What follows is a table of density of states near the Fermi level and volume per atom for 9 crystals that contain molybdenum, computed with PBEsol in SIESTA 5.4.2.

<table>
<tr><th>crystal</th><th>structure</th><th>DOS within 0.2 eV of the Fermi level (states/eV per atom)</th><th>volume per atom (Å³)</th></tr>
<tr><td>ZrMo2</td><td>cubic Laves</td><td>0.56</td><td>17.9</td></tr>
<tr><td>TaMo3</td><td>Cu3Au type</td><td>1.52</td><td>16.2</td></tr>
<tr><td>W4Mo</td><td>R-3m</td><td>0.49</td><td>15.7</td></tr>
<tr><td>W2Mo</td><td>P-3m1</td><td>0.49</td><td>15.6</td></tr>
<tr><td>WMo3</td><td>P2/m</td><td>0.58</td><td>15.5</td></tr>
<tr><td>Ti2TaMoSi4</td><td>Pmm2</td><td>0.45</td><td>14.8</td></tr>
<tr><td>MoPbO3</td><td>cubic perovskite</td><td>0.40</td><td>12.6</td></tr>
<tr><td>HfTa2MoC4</td><td>R3m</td><td>0.32</td><td>11.1</td></tr>
<tr><td>NbMo2CN2</td><td>P3m1</td><td>0.32</td><td>10.3</td></tr>
</table>

For NbMo2CN2 the volume per atom is 10.3 Å³, the smallest in the set, whereas ZrMo2 reaches 17.9 Å³, the largest. By and large, the density of states near the Fermi level is higher for crystals whose volume per atom is larger. Compare W4Mo with WMo3: W4Mo has the larger volume per atom, 15.7 Å³ against 15.5 Å³, while its density of states near the Fermi level of 0.49 states/eV per atom is lower than the 0.58 states/eV per atom of WMo3.